Calculated lattice parameter a and density of crystals of space group P-6m2 that contain tungsten

This table lists the lattice parameter a and density of 8 crystals of space group P-6m2 that contain tungsten, which I calculated with EAM in LAMMPS 22 Jul 2025.

| crystal | a (Å) | density (g/cm³) |
|---|---|---|
| TaAlW | 4.765 | 12.433 |
| TiCo4W | 4.808 | 10.002 |
| Co6WMo | 5.182 | 10.803 |
| TaNi6W | 5.096 | 12.618 |
| Ni6WMo | 5.091 | 11.110 |
| TaCu6W | 5.186 | 12.437 |
| TaCo6W | 5.186 | 12.258 |
| Co3Ni3WMo | 5.135 | 10.948 |

I could not find a clear link between the density and the lattice parameter a in these data.